I ran r2SCAN calculations in GPAW 26.7.0 for 9 crystals of space group Cm that contain tin, and the table collects the resulting formation energy and volume per atom.

| crystal | formation energy (eV/atom) | volume per atom (Å³) |
|---|---|---|
| Si7Ge3Sn2 | 0.12 | 22.880 |
| GeSn2Pb3 | 0.13 | 35.969 |
| Cu4GeSnTe6 | -0.16 | 27.682 |
| Si3Sn5 | 0.15 | 28.993 |
| W2GeSn3 | 0.40 | 18.411 |
| Ge2SnPb | 0.14 | 30.036 |
| Cu4SiSnTe6 | -0.15 | 27.299 |
| Si4GeSnC6 | 0.03 | 11.519 |
| Si2Ge9Sn | 0.05 | 23.247 |

Knowing the formation energy of a crystal in this table does not help much in guessing its volume per atom.

These calculations do not show which of the crystals can be made in practice. Some of them exist only on paper.